The table lists the density of states near the Fermi level, formation energy and lattice parameter a of 15 crystals of the CsCl type, calculated with PBE in Quantum ESPRESSO 7.5.

| crystal | DOS within 0.2 eV of the Fermi level (states/eV per atom) | formation energy (eV/atom) | a (Å) |
|---|---|---|---|
| CaHg | 0.593 | -0.5662 | 3.797 |
| TiNi | 1.428 | -0.3541 | 3.012 |
| LiPb | 0.354 | -0.2759 | 3.576 |
| TaRu | 1.552 | -0.2719 | 3.172 |
| TiAl | 1.193 | -0.2690 | 3.186 |
| ZnNi | 0.598 | -0.2292 | 2.887 |
| LiAg | 0.294 | -0.2223 | 3.174 |
| CdAu | 0.252 | -0.1705 | 3.389 |
| LiZn | 0.315 | -0.1577 | 3.084 |
| AlCu | 0.344 | -0.1490 | 2.987 |
| TlSe | 0.911 | -0.0762 | 3.750 |
| MnNi | 0.737 | -0.0529 | 2.924 |
| NbW | 0.619 | -0.0428 | 3.239 |
| LiCu | 0.305 | 0.0105 | 2.944 |
| GaBi | 0.560 | 0.1062 | 3.732 |

Of these crystals, CaHg has the largest lattice parameter a, at 3.797 Å, and ZnNi the smallest lattice parameter a, at 2.887 Å. The formation energy and the lattice parameter a show no clear relation in this table.